The 10 crystals that contain nickel in the table below are compared by their volume per atom and formation energy. Every entry is a calculated value, obtained with PBE as implemented in VASP 6.6.1.

| crystal | structure | volume per atom (Å³) | formation energy (eV/atom) |
|---|---|---|---|
| NiRu11 | P-6m2 | 13.6 | 0.016 |
| Ni3IrSi4 | Pmc2_1 | 12.9 | −0.552 |
| DyNi4Sn | P6/mmm | 15.4 | −0.363 |
| In2Ni2AgAu | P-6m2 | 17.1 | 0.084 |
| Sm3Ni4Ge4 | I-43m | 18.1 | −0.634 |
| Sr3Ni6As4P2 | Immm | 17.5 | −0.711 |
| Ni3OsB4 | Pm | 8.6 | −0.207 |
| Mg6Ni16Si7 | Fm-3m | 12.4 | −0.547 |
| Nd4Ni3Si | R32 | 22.7 | −0.301 |
| Al4Ni12C | P4/mmm | 11.1 | −0.370 |

No consistent connection between volume per atom and formation energy can be read from these values.